### Calculated elastic constant C12, Debye temperature and elastic constant C44 for crystals of three elements

For 13 crystals of three elements, elastic constant C12, Debye temperature and elastic constant C44 were calculated with AM05 in SIESTA. The table sums up what came out.

| crystal | structure | C12 (GPa) | elastic Debye temperature (K) | C44 (GPa) |
|---|---|---|---|---|
| Zr2BC | R-3m | 124 | 599.49 | 154 |
| AlB3P4 | P-43m | 81 | 834.30 | 119 |
| MoSiAs | P4/nmm | 154 | 474.81 | 98 |
| BaCu2S2 | I4/mmm | 32 | 317.57 | 33 |
| Ga2CdS4 | I-4 | 25 | 276.20 | 33 |
| HfSF2 | P4/mmm | 11 | 380.28 | 26 |
| BaMg2Bi2 | P-3m1 | 21 | 198.58 | 25 |
| Cd2SeS | P-4m2 | 38 | 200.80 | 25 |
| NbCu3Te4 | P-43m | 17 | 207.32 | 22 |
| Hg2SeS | P-4m2 | 46 | 135.62 | 19 |
| NaMgSb | P4/nmm | 6 | 238.01 | 13 |
| CdCuS2 | P3m1 | 54 | 215.26 | 11 |
| Cs2CrF6 | Fm-3m | 11 | 132.41 | 4 |

- AlB3P4 comes out on top for Debye temperature with 834.30 K, while Cs2CrF6 sits at the bottom with 132.41 K.
- Sorting by elastic constant C44 mostly sorts by Debye temperature as well: crystals with a higher elastic constant C44 generally show a higher Debye temperature.
- The trend breaks for BaMg2Bi2 and NaMgSb. With 25 GPa against 13 GPa, the elastic constant C44 of BaMg2Bi2 is higher, while its Debye temperature of 198.58 K is lower than the 238.01 K of NaMgSb.